Band gap and surface energy for a set of films with (11-20) faces

We calculated the band gap and surface energy for 16 films with (11-20) faces using PBE in VASP, and the results are gathered in the table.

\begin{tabular}{lrrrr}
\hline
crystal & crystal structure & film & band gap (eV) & surface energy (J/m²) \\
\hline
MgZn2Te3(11-20) & P3m1 & 4.4 Å & 2.495 & 0.20 \\
MgCdSe2(11-20) & P3m1 & 8.6 Å & 2.046 & 0.31 \\
Al3In2SbAs4(11-20) & R3m & 4.3 Å & 1.684 & 0.41 \\
TiHgN2(11-20) & P3m1 & 6.9 Å & 1.438 & 0.90 \\
InBP2(11-20) & R3m & 3.7 Å & 1.185 & 0.09 \\
Al2Ga3Sb5(11-20) & R3m & 4.4 Å & 1.114 & 0.39 \\
ZnSnO3(11-20) & R3c & 8.0 Å & 0.905 & 1.21 \\
Al2GaSb2As(11-20) & P3m1 & 8.6 Å & 0.835 & 0.49 \\
Al2SbAs(11-20) & R3m & 12.7 Å & 0.743 & 0.55 \\
AlInBi2(11-20) & R-3m & 8.5 Å & 0.000 & 0.33 \\
TaAlSiC(11-20) & R3m & 4.6 Å & 0.000 & 1.93 \\
TaWN2(11-20) & P-6m2 & 4.4 Å & 0.000 & 2.42 \\
Ag3Au(11-20) & R-3m & 4.4 Å & 0.000 & 0.90 \\
Ti2C(11-20) & R-3m & 7.7 Å & 0.000 & 2.89 \\
Pt(11-20) & hcp & 5.5 Å & 0.000 & 1.78 \\
Zr3MoN4(11-20) & P-6m2 & 6.2 Å & 0.000 & 1.80 \\
\hline
\end{tabular}

There is a general tendency for a larger band gap to go with a lower surface energy. Do not expect it to hold for every pair. The trend does not hold for ZnSnO3(11-20) compared with AlInBi2(11-20). Although ZnSnO3(11-20) has the larger band gap, 0.905 eV against 0.000 eV, its surface energy of 1.21 J/m² is higher than the 0.33 J/m² of AlInBi2(11-20).